Band gap and transverse speed of sound computed for crystals of three elements

For 9 crystals of three elements, the band gap and transverse speed of sound given below were obtained from PBE calculations performed with VASP.

| crystal | band gap (eV) | transverse speed of sound (km/s) |
|---|---|---|
| MnAs2O6 (P-31m) | 0.52 | 3.51 |
| Mo2AsP (Pmn2_1) | 0.00 | 3.50 |
| Al2RhIr (P4/mmm) | 0.00 | 3.00 |
| ZnCdO2 (P4/mmm) | 0.00 | 2.66 |
| K8SeS3 (Pm-3m) | 2.24 | 2.22 |
| Zn2TeSe (P-4m2) | 0.86 | 2.15 |
| LiIn2Rh (Heusler) | 0.00 | 2.14 |
| Ni2HgSi (P4/mmm) | 0.00 | 1.98 |
| TaNbTe8 (P422) | 0.00 | 1.69 |

The transverse speed of sound and the band gap appear to be unrelated in this table. Of all entries, MnAs2O6 shows the highest transverse speed of sound, 3.51 km/s, and TaNbTe8 the lowest, 1.69 km/s. As is common for PBE, the calculated band gaps are expected to fall below the measured values.